**Table of density and volume per atom for crystals of space group Amm2**

These are calculated values, not measured ones: density and volume per atom for 16 crystals of space group Amm2, computed with PBE+D3(BJ) using GPAW. The mean atomic mass is not a calculated result. It follows directly from the chemical formula.

```
crystal     density (g/cm³)  mean atomic mass (u)  volume per atom (Å³)
LaLuTe6               7.569                134.94                 29.60
SrHfTe6               7.395                128.96                 28.96
LaYTe6                6.900                124.18                 29.88
Cu3AuO8               6.498                 42.97                 10.98
MgHg3S4               6.252                 94.29                 25.04
ZrHf2SiSe8            6.202                 92.34                 24.73
Ru2I3Br3              5.948                102.82                 28.70
MgSn3O4               5.369                 55.55                 17.18
Ru2Br5Cl              5.209                 79.64                 25.39
MgCd3S4               4.192                 61.22                 24.25
B2AsN                 3.638                 27.64                 12.62
MgZn3S4               3.597                 43.59                 20.12
TiMoN2F4              3.436                 30.98                 14.97
B5SbP6                3.086                 30.14                 16.22
InB5P6                2.915                 29.56                 16.84
AlB5P3N3              2.541                 18.00                 11.76
```

There is a tendency for the volume per atom to be larger where the mean atomic mass is higher. An exception to this is Cu3AuO8 compared with InB5P6. Its mean atomic mass is higher (42.97 u against 29.56 u), and still its volume per atom (10.98 Å³) is smaller than that of InB5P6 (16.84 Å³). A close match in mean atomic mass does not mean a close volume per atom. Cu3AuO8 and MgZn3S4 have 42.97 u and 43.59 u, but 10.98 Å³ and 20.12 Å³.